This table holds 7 films that contain cadmium. Each row gives the ionisation energy, minimum direct gap and electron affinity, calculated with LDA in SIESTA. PBE provides the relaxed structures. The calculations here start from them.

```
crystal            crystal structure    film  ionisation energy (eV)  minimum direct gap (eV)  electron affinity (eV)
Y4CdAs4S(11-20)                  R3m   6.8 Å                     4.1                      0.8                     3.4
Zn3Cd2SeS4(11-20)                R3m   6.0 Å                     6.3                      2.2                     4.1
MgCd3HgTe5(100)                 Imm2   4.7 Å                     5.5                      1.9                     3.7
ZnCdSb4(110)                    F222   4.6 Å                     4.2                      0.2                     4.0
Cd2SeS(11-20)                   P3m1   4.3 Å                     6.3                      2.4                     3.9
CdSiO3(100)                     C2/m  13.5 Å                     7.4                      2.0                     5.4
MgCdTe2(11-20)                  P3m1   9.3 Å                     5.8                      2.0                     3.8
```

The electron affinity ranges from 3.4 eV for Y4CdAs4S(11-20) to 5.4 eV for CdSiO3(100). As a rule, a higher ionisation energy comes with a larger electron affinity. The rule is a tendency, not a law. An exception is MgCdTe2(11-20) against ZnCdSb4(110): MgCdTe2(11-20) has the higher ionisation energy of the two (5.8 eV against 4.2 eV), yet its electron affinity of 3.8 eV is smaller than that of ZnCdSb4(110) (4.0 eV).